**Calculated density of states near the Fermi level and net spin moment per atom for films with (100) faces**

This data set contains 7 films with (100) faces. For each, VASP 6.6.1 with r2SCAN provides the calculated density of states near the Fermi level and net spin moment per atom. A prior relaxation with PBEsol provides the crystal structures for these calculations.

| crystal | crystal structure | film | DOS within 0.2 eV of the Fermi level (states/eV per atom) | net moment per atom (μB) |
|---|---|---|---|---|
| VAl3(100) | I4/mmm | 5.6 Å | 0.53 | 0.221 |
| CoPdGe(100) | P4/nmm | 7.1 Å | 0.55 | 0.431 |
| CoPd(100) | Pmmn | 5.3 Å | 0.76 | 1.216 |
| FeNi(100) | P4/nmm | 6.1 Å | 0.80 | 1.838 |
| CoRuSi2(100) | P2_1 | 9.1 Å | 0.41 | 0.075 |
| Co2C(100) | Pnnm | 10.8 Å | 0.67 | 0.351 |
| VPd3(100) | I4/mmm | 7.6 Å | 0.73 | 0.464 |

FeNi(100) has the largest net spin moment per atom in the table, at 1.838 μB, and CoRuSi2(100) has the smallest, at 0.075 μB. The data show a tendency for the density of states near the Fermi level to follow the net spin moment per atom, so crystals with a larger net spin moment per atom mostly show a higher density of states near the Fermi level. CoPdGe(100) breaks the pattern relative to Co2C(100). Its net spin moment per atom is larger (0.431 μB against 0.351 μB), while its density of states near the Fermi level is lower (0.55 states/eV per atom against 0.67 states/eV per atom).